**Net spin moment per atom and Fermi velocity for a set of crystals that contain iron**

We report calculated net spin moment per atom and Fermi velocity for 9 crystals that contain iron. Calculations used r2SCAN in VASP 6.6.1. Crystal structures were relaxed beforehand with PBEsol.

```
crystal           net moment per atom (μB)  mean Fermi velocity (×10⁵ m/s)
CdFeO2 (P4/mmm)                       0.92                             3.8
FeNi (R-3m)                           1.71                             3.8
Fe2Ni (I4/mmm)                        2.03                             4.5
Mn2FeNi (P2/m)                        2.13                             2.3
FeCo2Pd (P4/mmm)                      1.75                             4.1
FeNi (WC type)                        1.68                             3.9
FePdPt2 (I4/mmm)                      1.04                             3.9
FeCoPd2 (Pmmm)                        1.46                             4.1
FeCoNiPd (Pmm2)                       1.47                             3.4
```

Net spin moment per atom varies independently of Fermi velocity across the listed crystals, as far as the table shows. The net spin moment per atom of Mn2FeNi, 2.13 μB, is the maximum of the set. The minimum, 0.92 μB, belongs to CdFeO2. Mean net spin moment per atom: 1.80 μB for the 5 crystals that contain nickel, 1.29 μB for the rest.